Crystals of space group P3m1: volume per atom and density

For 14 crystals of space group P3m1, the table gives the volume per atom and density as calculated with CHGNet 0.3.0 in the chgnet package. The mean atomic mass is not a calculated result. It follows from the formula.

```
crystal     mean atomic mass (u)  volume per atom (Å³)  density (g/cm³)
AlCoAg                      64.6                 14.56             7.37
Al3NiPt                     66.9                 15.12             7.35
ZrHfTiO6                    46.0                 10.59             7.21
AlCuAg                      66.1                 15.29             7.18
TiMoCN                      42.5                 10.29             6.85
AlIn3N4                     53.4                 14.67             6.05
MgCd3Sn4O8                  60.3                 17.05             5.87
MgZn2CdO4                   41.4                 13.51             5.09
AlGa2N3                     34.7                 11.34             5.09
AlGa2As3                    65.2                 23.70             4.57
Cd2AsCl                     83.8                 31.27             4.45
Zn4SeS3                     54.6                 21.02             4.31
AlGa2P3                     43.2                 20.86             3.44
MgCdS2                      50.2                 24.74             3.37
```

At the top of the range for density stands AlCoAg with 7.37 g/cm³. At the bottom stands MgCdS2 with 3.37 g/cm³. Crystals with a larger volume per atom mostly have a lower density. The tendency does not hold for AlCuAg and AlGa2N3. With 15.29 Å³ against 11.34 Å³, AlCuAg has the larger volume per atom, yet its density (7.18 g/cm³) is higher than that of AlGa2N3 (5.09 g/cm³). With a mean atomic mass of 66.1 u against 34.7 u, AlCuAg packs more mass into each atom's volume than AlGa2N3 does. That is why it is denser even with the larger volume per atom. The tendency also fails for AlCoAg and TiMoCN. AlCoAg reaches a larger volume per atom than TiMoCN, 14.56 Å³ against 10.29 Å³, and still ends up with a higher density: 7.37 g/cm³ compared with 6.85 g/cm³. Although AlCoAg has the larger volume per atom, it has the higher density. Its mean atomic mass of 64.6 u, against 42.5 u for TiMoCN, more than makes up for the extra volume. The 3 crystals that contain gallium have a mean density of 4.37 g/cm³, the others one of 5.92 g/cm³.